The table lists the calculated maximum atomic spin moment and gap between filled and empty levels of 7 point defects in crystals that contain fluorine, obtained with PBEsol+U in SIESTA. The structures had been relaxed with r2SCAN before these calculations.

| crystal | crystal structure | defect | max. spin moment of an atom (μB) | gap between filled and empty levels (eV) |
|---|---|---|---|---|
| MnSb2F12 | – | 16.7% Sn, sheet | 4.683 | 0.069 |
| MnF2 | P4_2/mnm | Fe-doped, cell of 24 atoms | 4.673 | 1.961 |
| Rb2MnF4 | I4/mmm | Ni-doped, cell of 28 atoms | 4.609 | 3.596 |
| Cr2F5 | C2/c | Cr vacancy (4-fold site), cell of 27 atoms | 3.813 | 0.104 |
| NiF2 | rutile | Fe-doped, cell of 24 atoms | 3.687 | 1.774 |
| KNiF3 | cubic perovskite | Ni vacancy, cell of 39 atoms | 1.753 | 0.000 |
| Ba2CuO2F | R-3m | Mg-doped, cell of 42 atoms | 0.328 | 0.221 |

Across the table, the gap between filled and empty levels gives no clear indication of the maximum atomic spin moment. MnSb2F12 with 16.7% Sn has the largest maximum atomic spin moment in the table (4.683 μB), and Mg-doped Ba2CuO2F has the smallest maximum atomic spin moment (0.328 μB).